Table of crystals of space group P-43m with minimum direct gap and entropy at 298 K

The numbers below are calculated, not measured: minimum direct gap and entropy at 298 K for 13 crystals of space group P-43m, obtained with PBEsol in VASP.

\begin{tabular}{lrr}
\hline
crystal & minimum direct gap (eV) & entropy at 298 K (J/(K·mol of atoms)) \\
\hline
Cd3HgTe4 & 0.24 & 49 \\
Cu3AgI4 & 1.09 & 47 \\
Cu4I3Cl & 0.90 & 44 \\
MgZn3Te4 & 1.32 & 41 \\
Zn4Te3Se & 1.02 & 40 \\
NbCu3Te4 & 1.37 & 39 \\
Cd3HgS4 & 0.58 & 38 \\
ZnCd3S4 & 1.20 & 35 \\
Ga4SbP3 & 0.34 & 30 \\
MgZn3S4 & 2.30 & 29 \\
InB3N4 & 3.36 & 10 \\
GeC7 & 2.29 & 6 \\
AlB3N4 & 3.43 & 6 \\
\hline
\end{tabular}

Of all the entries, Cd3HgTe4 has the smallest minimum direct gap (0.24 eV), while AlB3N4 has the largest (3.43 eV). Looking down the columns, crystals with a higher entropy at 298 K usually show a smaller minimum direct gap. MgZn3Te4 and Ga4SbP3 go against the trend. The entropy at 298 K is higher for MgZn3Te4 (41 J/(K·mol of atoms) versus 30 J/(K·mol of atoms)), but the minimum direct gap of MgZn3Te4 (1.32 eV) is larger than that of Ga4SbP3 (0.34 eV).